## Computed elastic constant C13, Debye temperature, volume per atom and density of crystals of three elements

We calculated the elastic constant C13, Debye temperature, volume per atom and density of 11 crystals of three elements with SevenNet-0, using SevenNet, and collected the results in the table below.

| crystal | structure | C13 (GPa) | elastic Debye temperature (K) | volume per atom (Å³) | density (g/cm³) |
|---|---|---|---|---|---|
| Al4CuIr | I422 | 90.02 | 176.3 | 15.350 | 6.56 |
| Sr4Sb2O | I4/mmm | 25.26 | 195.2 | 30.859 | 4.69 |
| ThCo2Ge2 | P4/nmm | 133.38 | 218.4 | 16.684 | 9.86 |
| ScIrSi3 | I4mm | 138.90 | 245.8 | 16.140 | 6.61 |
| HfZn3Ga3 | R-3m | 48.27 | 248.6 | 18.336 | 7.55 |
| Hf2CN4 | P-3m1 | 120.23 | 288.7 | 12.266 | 8.22 |
| AlInS3 | R3c | 46.32 | 340.3 | 19.833 | 3.98 |
| Al5AsP4 | I-4m2 | 69.13 | 427.6 | 21.295 | 2.60 |
| CaCuO2 | P4/mmm | 30.11 | 509.9 | 12.005 | 4.69 |
| Al3GaH12 | R-3m | 9.36 | 545.0 | 11.796 | 1.43 |
| Al3InO6 | R3 | 104.88 | 684.2 | 9.709 | 4.99 |

Among these crystals, the elastic constant C13 was highest for ScIrSi3, with 138.90 GPa, and lowest for Al3GaH12, with 9.36 GPa. The data showed a general tendency for the density to be higher where the elastic constant C13 was higher. Against this tendency, the elastic constant C13 of Al3InO6 (104.88 GPa) exceeded that of HfZn3Ga3 (48.27 GPa), while the density of Al3InO6, at 4.99 g/cm³, was lower than that of HfZn3Ga3, at 7.55 g/cm³. Al5AsP4 and Sr4Sb2O also departed from the trend. Although the elastic constant C13 of Al5AsP4 (69.13 GPa) was higher than that of Sr4Sb2O (25.26 GPa), the density of Al5AsP4 was lower, at 2.60 g/cm³ compared with 4.69 g/cm³.